For 20 crystals that contain gold, the mean nearest-neighbour distance, Poisson's ratio, transverse speed of sound and density given below were calculated with MACE-MPA-0 using MACE 0.3.16.

| crystal | structure | mean nearest-neighbour distance (Å) | Poisson's ratio | transverse speed of sound (km/s) | density (g/cm³) |
|---|---|---|---|---|---|
| Li2AuP | P6_3/mmc | 2.525 | 0.297 | 2.0 | 6.4 |
| CdAu2GeTe4 | Amm2 | 2.746 | 0.407 | 1.0 | 6.8 |
| YCu3Au2O6 | C2/m | 1.893 | 0.409 | 1.5 | 6.9 |
| Y3Zn2Au | P4/mmm | 3.098 | 0.282 | 2.2 | 7.1 |
| LiMg3Au2 | P-3m1 | 2.801 | 0.295 | 1.9 | 7.3 |
| GaAuTeSe | P4/mmm | 2.847 | 0.326 | 1.8 | 8.5 |
| BaAuBi | P6_3/mmc | 3.145 | 0.272 | 1.5 | 9.0 |
| Hf4Al6AgAu | C2/m | 2.781 | 0.265 | 3.0 | 9.3 |
| Cu3Au3Sn5Sb | P3m1 | 2.713 | 0.384 | 1.3 | 9.5 |
| InCu3Au3Sn5 | P3m1 | 2.703 | 0.383 | 1.4 | 9.6 |
| Cu2AgAuSn2 | P4/mmm | 2.734 | 0.388 | 1.3 | 9.8 |
| Zr2AuIrSn2 | R3m | 2.734 | 0.313 | 2.2 | 10.0 |
| GdAuSn | half-Heusler | 2.939 | 0.316 | 1.9 | 10.0 |
| AgAu3Sn4 | Pmma | 2.867 | 0.406 | 1.1 | 10.2 |
| Au2PtSnO4 | P-3m1 | 2.109 | 0.426 | 1.2 | 10.5 |
| Ni3AuSn2 | P-3m1 | 2.625 | 0.393 | 1.7 | 11.1 |
| AuPd5C2 | C2 | 2.098 | 0.393 | 1.6 | 11.3 |
| CdAu2Ru2Ge | P-6m2 | 2.664 | 0.403 | 1.6 | 13.2 |
| CuAu7 | Fm-3m | 2.912 | 0.421 | 1.1 | 17.1 |
| AuPt | P4/mmm | 2.859 | 0.396 | 1.4 | 19.4 |

Of all entries, Hf4Al6AgAu has the highest transverse speed of sound (3.0 km/s) and CdAu2GeTe4 has the lowest (1.0 km/s). Crystals with a higher transverse speed of sound mostly have a lower Poisson's ratio.

GdAuSn and BaAuBi go against this tendency: GdAuSn has the higher transverse speed of sound (1.9 km/s against 1.5 km/s), yet its Poisson's ratio, 0.316, is higher than that of BaAuBi, 0.272. A mean transverse speed of sound of 1.3 km/s holds for the 5 crystals that contain copper, against 1.7 km/s for the rest.